**Computed elastic constant C44 and Fermi velocity for crystals that contain gallium**

Calculated with PBEsol in the unnamed plane-wave code, the elastic constant C44 and Fermi velocity of 10 crystals that contain gallium are summarized in the following table.

| crystal | C44 (GPa) | mean Fermi velocity (×10⁵ m/s) |
|---|---|---|
| Sc2AlGa (P4/mmm) | 84.65 | 3.892 |
| GaFeCo2 (Heusler) | 150.20 | 5.897 |
| ZnGaAu (half-Heusler) | 15.79 | 12.111 |
| V2Ga (I4/mmm) | 118.89 | 2.679 |
| GaInSb2 (R-3m) | 34.35 | 9.073 |
| NbGaCo2 (P4/mmm) | 121.92 | 3.907 |
| GaGe (zinc blende) | 0.70 | 7.694 |
| GaNiCu (P3m1) | 49.27 | 4.776 |
| Ga2Au (antifluorite) | 26.04 | 11.171 |
| Ti2GaCu (I4/mmm) | 109.98 | 3.187 |

With few exceptions, the elastic constant C44 is lower where the Fermi velocity is higher. For GaFeCo2 and Sc2AlGa, the trend does not hold: the Fermi velocity is 5.897 ×10⁵ m/s for GaFeCo2 and 3.892 ×10⁵ m/s for Sc2AlGa, whereas the elastic constant C44 is 150.20 GPa and 84.65 GPa, respectively, so the elastic constant C44 of GaFeCo2 is higher. Likewise, NbGaCo2 shows a higher Fermi velocity than Ti2GaCu (3.907 ×10⁵ m/s and 3.187 ×10⁵ m/s, respectively) but an elastic constant C44 that is higher (121.92 GPa against 109.98 GPa). At 12.111 ×10⁵ m/s, the Fermi velocity of ZnGaAu is the highest in the table. That of V2Ga, 2.679 ×10⁵ m/s, is the lowest.